### Calculated shear modulus and longitudinal speed of sound for crystals that contain nickel

For 7 crystals that contain nickel, shear modulus and longitudinal speed of sound as calculated with PET-OMat-S using UPET 0.3.1.

| crystal | structure | shear modulus (GPa) | longitudinal speed of sound (km/s) |
|---|---|---|---|
| NiAs2O6 | P-31m | 77 | 6.705 |
| Co2NiPd | Pmmm | 81 | 5.420 |
| VNi4Mo | C2/m | 93 | 6.147 |
| VNi2Si | Pmm2 | 52 | 6.131 |
| Al6NiRu | P-6m2 | 45 | 6.471 |
| Al3Co2Ni2 | R-3m | 63 | 6.069 |
| Ni2PtSi4 | R-3m | 59 | 5.736 |

In this table, longitudinal speed of sound does not follow shear modulus in any clear way.